## Calculated band gap, bulk modulus, mean nearest-neighbour distance and shear modulus of crystals of three elements

Using VASP at the PW91 level, we calculated the band gap, bulk modulus, mean nearest-neighbour distance and shear modulus of 13 crystals of three elements. The results are tabulated below.

```
crystal,band gap (eV),bulk modulus (GPa),mean nearest-neighbour distance (Å),shear modulus (GPa)
Na3LiI4 (P-43m),3.869,11.78,2.9232,2.50
RbCdCl3 (cubic perovskite),1.752,30.74,2.8581,13.27
KCdCl3 (cubic perovskite),1.780,31.00,2.8449,12.56
SiSn2Pb (P-4m2),0.000,38.84,2.7500,19.09
ZrPtGe (half-Heusler),1.186,144.16,2.6913,58.57
HfPtGe (half-Heusler),1.055,150.57,2.6776,59.84
Nb6AlIr (Pm-3),0.000,192.31,2.6556,87.17
TiNiSn (half-Heusler),0.432,124.55,2.5777,66.35
GeSn4C3 (P-43m),0.000,91.39,2.3093,52.74
SiTeS (I2_12_12_1),1.134,18.52,2.2952,13.60
Mg2AsH (P4/mmm),0.000,59.50,2.2917,38.80
Li3AuO (Pm-3m),1.059,52.44,2.1481,32.75
HfSiC2 (P-4m2),0.000,166.86,2.0056,44.47
```

Nb6AlIr tops the table for bulk modulus with 192.31 GPa, while Na3LiI4 comes last with 11.78 GPa. Sorting the table by shear modulus shows the bulk modulus generally increasing as well, with some exceptions. TiNiSn and HfSiC2 go against this tendency. TiNiSn has the higher shear modulus (66.35 GPa against 44.47 GPa), yet its bulk modulus is lower (124.55 GPa against 166.86 GPa). A second departure from the trend is found for SiTeS and KCdCl3. Although the shear modulus of SiTeS is higher (13.60 GPa compared with 12.56 GPa), its bulk modulus is lower, at 18.52 GPa against 31.00 GPa for KCdCl3. For the 3 entries that contain germanium, the mean bulk modulus comes to 128.71 GPa. For all other entries it is 72.65 GPa. With PW91, calculated band gaps tend to fall below the measured values.